### A table of volume per atom, band gap and formation energy for crystals of space group Pm

Here we have 8 crystals of space group Pm, and for each one the table lists the volume per atom, band gap and formation energy, all calculated with SCAN in VASP.

```
crystal        volume per atom (Å³)  band gap (eV)  formation energy (eV/atom)
HfWO5                          12.6           1.84                       −2.82
Mg2BeCd2HgS6                   22.3           2.03                       −1.01
Mg2BeCd2HgSe6                  25.7           1.46                       −0.86
Zr2HfNbSi4                     16.8           0.00                       −0.82
Zr2HfMoSi4                     16.4           0.00                       −0.68
Mg2BeCd2HgTe6                  32.0           1.36                       −0.56
Ga2In2AsN3                     15.9           0.00                       −0.19
Si5Sn7                         27.9           0.00                        0.17
```

For Mg2BeCd2HgS6 2.03 eV, Mg2BeCd2HgSe6 1.46 eV, Mg2BeCd2HgTe6 1.36 eV, where one element steps down a group, the band gap decreases from each crystal to the next. There's a trend here: go to a larger band gap and the formation energy tends to be lower. One exception is Mg2BeCd2HgTe6 against Zr2HfNbSi4: Mg2BeCd2HgTe6 has the larger band gap (1.36 eV against 0.00 eV), yet its formation energy is higher, −0.56 eV/atom against −0.82 eV/atom. If we take just the 3 crystals that contain silicon, their band gap averages 0.00 eV, against 1.34 eV for the other crystals. Calculations like these do not tell us whether every one of these crystals can actually be made, and some exist only on paper.